Band gaps of crystals that contain tin

The following table collects band gaps for 11 crystals that contain tin. These are calculated values, obtained with LAK using VASP. The crystal structures were relaxed beforehand with PBEsol, a different method from the one used for these values. Unlike the other columns, the mean atomic mass does not come from the calculations but from the formula of each crystal.

| crystal | structure | mean atomic mass (u) | band gap (eV) |
|---|---|---|---|
| Si2SnO6 | C222 | 30 | 3.876 |
| Mg4SiGeSn2N8 | P1 | 34 | 3.007 |
| SnO2 | Pa-3 | 50 | 1.792 |
| MgSnAs2 | I-42d | 73 | 1.354 |
| VSnO4 | Cmmm | 39 | 0.774 |
| CdCu2SnSe4 | I-42m | 84 | 0.202 |
| GeSnAs2 | I-42d | 85 | 0.000 |
| NiAuSn2 | P-31m | 123 | 0.000 |
| CaCdSn2 | Amm2 | 97 | 0.000 |
| Si2Sn5C3 | Cm | 69 | 0.000 |
| GeSn | P2 | 96 | 0.000 |

The 3 crystals that contain silicon have a mean band gap of 2.294 eV, while the others average 0.515 eV. If we compare the band gap with the mean atomic mass, we see a general tendency for a larger band gap to come with a lower mean atomic mass. We should not read too much into this tendency. For CdCu2SnSe4 the band gap is 0.202 eV and for Si2Sn5C3 it is 0.000 eV, so CdCu2SnSe4 has the larger band gap. Its mean atomic mass, however, is higher, at 84 u against 69 u.